Results for crystals that contain nickel: elastic constant C11, longitudinal speed of sound, minimum direct gap and transverse speed of sound

Calculated with r2SCAN in VASP 6.6.1, the elastic constant C11, longitudinal speed of sound, minimum direct gap and transverse speed of sound of 11 crystals that contain nickel are collected in the table below.

```
crystal     structure  C11 (GPa)  longitudinal speed of sound (km/s)  minimum direct gap (eV)  transverse speed of sound (km/s)
ScNiP    half-Heusler     229.12                                6.84                    1.399                             3.934
HfNiSn   half-Heusler     265.96                                4.91                    1.390                             2.861
YNiSb    half-Heusler     204.00                                5.05                    1.308                             2.939
YNiBi    half-Heusler     179.56                                4.25                    0.872                             2.480
LuNiP    half-Heusler     217.91                                4.76                    1.265                             2.486
K2NiCl4        P4/mmm      35.26                                3.55                    0.947                             2.056
LuNiSb   half-Heusler     210.94                                4.50                    1.292                             2.658
LuNiBi   half-Heusler     186.14                                3.89                    0.447                             2.270
HfNiSi   half-Heusler     299.17                                5.67                    1.416                             3.253
TiNiSn   half-Heusler     245.29                                5.73                    1.344                             3.242
ZrNiSn   half-Heusler     255.88                                5.54                    1.136                             3.216
```

Of all entries, HfNiSi reaches the highest elastic constant C11 (299.17 GPa) and K2NiCl4 the lowest (35.26 GPa). Where the transverse speed of sound is higher, the elastic constant C11 is usually higher too. The tendency fails for ScNiP and HfNiSn. Although ScNiP has the higher transverse speed of sound, 3.934 km/s against 2.861 km/s, its elastic constant C11 of 229.12 GPa is lower than the 265.96 GPa of HfNiSn. Replacing one element by the next heavier one in its group raises the elastic constant C11 each time: TiNiSn 245.29 GPa, ZrNiSn 255.88 GPa, HfNiSn 265.96 GPa. The 3 crystals that contain tin have a mean elastic constant C11 of 255.71 GPa, the others one of 195.26 GPa.